Here are 9 point defects in crystals that contain aluminium. For each I give the density of states near the Fermi level and outward shift of the neighbours as I calculated them at the PBEsol level with VASP.

\begin{tabular}{lrrrr}
\hline
crystal & crystal structure & defect & DOS within 0.4 eV of the Fermi level (states/eV per atom) & mean outward shift of neighbours (Å) \\
\hline
Al3InC3 & P-6m2 & C vacancy (5-fold site), cell of 27 atoms & 0.2 & 0.103 \\
Hf4Al2CN & P-3m1 & Hf vacancy (next to 3 N), cell of 31 atoms & 0.3 & 0.103 \\
Al4Ni & I4/m & Al-on-Ni antisite, cell of 30 atoms & 0.4 & 0.066 \\
AlSb & – & Sb vacancy, sheet, cell of 35 atoms & 0.5 & -0.208 \\
TiTaAl3Co3 & P-4m2 & Al-on-Ti antisite, cell of 32 atoms & 1.0 & -0.010 \\
AlCuPt2 & P4/mmm & Cu vacancy, cell of 31 atoms & 0.3 & -0.031 \\
Al4Co2PtRu & Cmmm & Co-on-Pt antisite, −1.5\% biaxial strain in the (001) plane, cell of 32 atoms & 0.4 & -0.042 \\
Al3InAsN3 & P3m1 & As-on-N antisite (next to 1 Al), +3\% biaxial strain in the (0001) plane, cell of 32 atoms & 0.1 & 0.794 \\
Nb2Al & P6\_3/mmc & Al vacancy, cell of 35 atoms & 0.7 & -0.213 \\
\hline
\end{tabular}

The Al-on-Ti antisite in TiTaAl3Co3 comes out on top in density of states near the Fermi level at 1.0 states/eV per atom, while the As-on-N antisite in Al3InAsN3 sits at the bottom with 0.1 states/eV per atom. There is a loose tendency for crystals with a higher density of states near the Fermi level to have a smaller outward shift of the neighbours. I'd point out the Al-on-Ni antisite in Al4Ni and the Cu vacancy in AlCuPt2 as a counterexample. The Al-on-Ni antisite in Al4Ni has a density of states near the Fermi level of 0.4 states/eV per atom and the Cu vacancy in AlCuPt2 one of 0.3 states/eV per atom, while their outward shifts of the neighbours are 0.066 Å and −0.031 Å, so the outward shift of the neighbours of the Al-on-Ni antisite in Al4Ni is larger.